**Log entry: density of states near the Fermi level and Fermi velocity of crystals of two elements**

Table of density of states near the Fermi level and Fermi velocity for 9 crystals of two elements. The calculations were done in ABINIT with PBEsol. Before these calculations, all structures had been relaxed with PBE. Mean atomic mass comes straight from the formula, not from the calculations.

\begin{tabular}{lrrr}
\hline
crystal & mean atomic mass (u) & DOS within 0.2 eV of the Fermi level (states/eV per atom) & mean Fermi velocity (×10⁵ m/s) \\
\hline
VN (rock salt) & 32.47 & 0.9 & 4.432 \\
NbN (NiAs type) & 53.46 & 0.2 & 4.518 \\
MoN (NiAs type) & 54.98 & 0.5 & 6.802 \\
Ti3Nb (Cu3Au type) & 59.13 & 1.6 & 3.367 \\
LuS (rock salt) & 103.52 & 0.4 & 9.170 \\
TaRu3 (Cu3Au type) & 121.04 & 1.2 & 4.573 \\
LuSe (rock salt) & 126.97 & 0.5 & 8.355 \\
LuTe (rock salt) & 151.28 & 0.6 & 7.707 \\
Pt2Rh (CdI2 type) & 164.36 & 1.9 & 3.519 \\
\hline
\end{tabular}

Fermi velocity and density of states near the Fermi level tend to move in opposite directions here: where the Fermi velocity is higher, the density of states near the Fermi level is mostly lower. Compare LuTe with NbN: Fermi velocity is 7.707 ×10⁵ m/s and 4.518 ×10⁵ m/s, density of states near the Fermi level is 0.6 states/eV per atom and 0.2 states/eV per atom. So LuTe has the higher Fermi velocity but the higher density of states near the Fermi level. The Fermi velocity of NbN (4.518 ×10⁵ m/s) is almost that of TaRu3 (4.573 ×10⁵ m/s), while the density of states near the Fermi level is 0.2 states/eV per atom for NbN and 1.2 states/eV per atom for TaRu3. Mean density of states near the Fermi level: 0.5 states/eV per atom for the 3 crystals that contain lutetium, 1.1 states/eV per atom for all others. Of all crystals in the table, Pt2Rh has the highest density of states near the Fermi level (1.9 states/eV per atom) and NbN the lowest density of states near the Fermi level (0.2 states/eV per atom).